# Survey of density, formation energy and volume per atom across crystals that contain palladium

The density, formation energy and volume per atom tabulated here were calculated for 10 crystals that contain palladium. The calculations used rev-vdW-DF2 and were run in Quantum ESPRESSO. Mean atomic masses are included for reference. They are fixed by the composition and do not come from the calculations.

```
crystal	structure	density (g/cm³)	formation energy (eV/atom)	mean atomic mass (u)	volume per atom (Å³)
PdReTe4	P-3m1	8.751	0.0774	134	25.396
PdTe2	CdI2 type	8.054	-0.2974	121	24.853
PdTeSe	P3m1	7.778	-0.2954	104	22.273
AlPd3Pb2Cl2	Imm2	7.619	-0.3768	104	22.654
Pd2TeSe3	P2_1	7.488	-0.2452	96	21.340
PdBr2	C2/c	5.400	-0.4938	89	27.289
PdSe2	Pbca	7.251	-0.2682	88	20.180
PdBrCl	P2/c	4.812	-0.5297	74	25.511
PdBrCl	Cc	4.838	-0.5305	74	25.374
PdS2	Pbca	4.944	-0.3782	57	19.091
```

Crystals with a higher density tend, on the whole, to have a higher formation energy as well. An exception is PdTe2 compared with Pd2TeSe3: although the density of PdTe2 is higher (8.054 g/cm³ against 7.488 g/cm³), its formation energy is lower (-0.2974 eV/atom against -0.2452 eV/atom). Among the crystals that contain bromine, 3 in all, the mean formation energy comes to -0.5180 eV/atom, whereas the other entries give a mean of -0.2548 eV/atom. At 0.0774 eV/atom, the formation energy of PdReTe4 exceeds that of every other entry, and at -0.5305 eV/atom, the formation energy of PdBrCl (Cc) is below all the rest.